The table lists the formation energy, volume per atom and density of 16 crystals that contain tungsten, calculated with PET-MAD-S 1.6 in UPET 0.3.1.

```
crystal	formation energy (eV/atom)	volume per atom (Å³)	density (g/cm³)
WTeS6 (P4/mmm)	0.40	29.19	3.582
Nb2W2Mo (C2/m)	-0.04	16.69	12.922
TaW2 (CdI2 type)	-0.07	16.54	18.360
NbW7 (P-4m2)	0.09	16.42	17.437
WMo (R-3m)	0.48	16.28	14.270
NbW5 (Cmmm)	-0.02	16.27	17.212
TiW3 (Ama2)	0.00	16.19	15.368
NbW2Mo3 (C2/m)	-0.03	16.16	12.815
TaW7 (P2/m)	-0.03	16.16	18.851
WMo (Imma)	-0.01	15.88	14.625
AlW3 (Fm-3m)	0.14	15.58	15.413
Ti3WSi4 (Pm)	-0.61	14.42	6.332
AgRu5WMo (Amm2)	0.15	14.29	12.970
WC (WC type)	-0.22	10.53	15.437
TaWN2 (Pmc2_1)	-0.75	10.44	15.620
WMo3N4 (P2/m)	-0.47	9.98	10.972
```

No clear trend connects density with formation energy in this table. Of all entries, TaW7 has the highest density (18.851 g/cm³) and WTeS6 the lowest density (3.582 g/cm³).